Calculated with RPBE in GPAW, the mean nearest-neighbour distance and net spin moment per atom of 8 crystals that contain manganese are collected in the table below. Mean atomic masses in the table follow directly from the formulas and are not results of the calculations.

| crystal | mean atomic mass (u) | mean nearest-neighbour distance (Å) | net moment per atom (μB) |
|---|---|---|---|
| Mn2TeO (P3m1) | 63.37 | 2.2163 | 2.20 |
| MnNiGe (P6_3/mmc) | 62.09 | 2.4765 | 1.04 |
| MnHgS2 (P-4m2) | 79.91 | 2.5065 | 1.25 |
| LaMn2Si2 (I4/mmm) | 60.99 | 2.5644 | 0.76 |
| MnAl (CsCl type) | 40.96 | 2.6258 | 0.00 |
| MnZn (CsCl type) | 60.16 | 2.6553 | 0.00 |
| MnAu (CsCl type) | 125.95 | 2.8088 | 0.00 |
| MnHg (CsCl type) | 127.76 | 2.9058 | 0.00 |

Where the net spin moment per atom is larger, the mean nearest-neighbour distance is usually smaller. An exception is MnHgS2 against MnNiGe: MnHgS2 has the larger net spin moment per atom of the two (1.25 μB against 1.04 μB), yet its mean nearest-neighbour distance of 2.5065 Å is larger than that of MnNiGe (2.4765 Å).